**Calculated mean nearest-neighbour distance, density and density of states at the Fermi level of crystals that contain tantalum**

Below are mean nearest-neighbour distance, density and density of states at the Fermi level for 6 crystals that contain tantalum, as obtained from calculations with optB86b-vdW in VASP 6.6.1.

```
crystal    structure  mean nearest-neighbour distance (Å)  density (g/cm³)  DOS at the Fermi level (states/eV per atom)
TaN        NiAs type                                 2.21            15.20                                         0.28
TaN         wurtzite                                 1.97            12.46                                         0.22
TaN            P-62m                                 2.09            14.17                                         0.09
TaN          WC type                                 2.23            14.95                                         0.03
TaC        rock salt                                 2.23            14.38                                         0.32
TaN      zinc blende                                 2.05            12.14                                         0.72
```

Crystals with a larger mean nearest-neighbour distance tend to have a higher density as well. Compared with TaN (NiAs type), TaC has a larger mean nearest-neighbour distance (2.23 Å against 2.21 Å) but a lower density (14.38 g/cm³ against 15.20 g/cm³), contrary to the tendency.